Here we list formation energy, minimum optical phonon frequency and lattice parameter b for 8 crystals of space group Cmcm that contain silicon. The calculations used r2SCAN and were run in the unnamed code. The mean atomic mass is not a calculated result. It follows from the formula.

```
crystal,mean atomic mass (u),formation energy (eV/atom),min. optical phonon at Γ (cm⁻¹),b (Å)
LuSi,101.5,-0.86,111.75,10.234
YbSi,100.6,-0.73,92.36,10.486
LaSi,83.5,-0.80,108.70,11.294
BaSi,82.7,-0.53,76.13,12.022
NbSi2,49.7,-0.40,113.65,14.259
TiSi2,34.7,-0.55,199.00,13.514
CaSi,34.1,-0.61,150.31,10.694
MgSiO3,20.1,-2.82,206.74,9.093
```

Among these crystals, the minimum optical phonon frequency of MgSiO3 is highest, at 206.74 cm⁻¹. The minimum optical phonon frequency of BaSi is lowest, at 76.13 cm⁻¹. As a rule of thumb, a higher minimum optical phonon frequency comes with a lower mean atomic mass in this table. Some crystals do not follow it. The trend does not hold for LuSi and BaSi. Minimum optical phonon frequency: 111.75 cm⁻¹ for LuSi, 76.13 cm⁻¹ for BaSi. Mean atomic mass: 101.5 u for LuSi, 82.7 u for BaSi. So LuSi has the higher minimum optical phonon frequency, but its mean atomic mass is higher. LuSi and NbSi2 are close in minimum optical phonon frequency, with 111.75 cm⁻¹ and 113.65 cm⁻¹. Still, their values of mean atomic mass are far apart, 101.5 u and 49.7 u.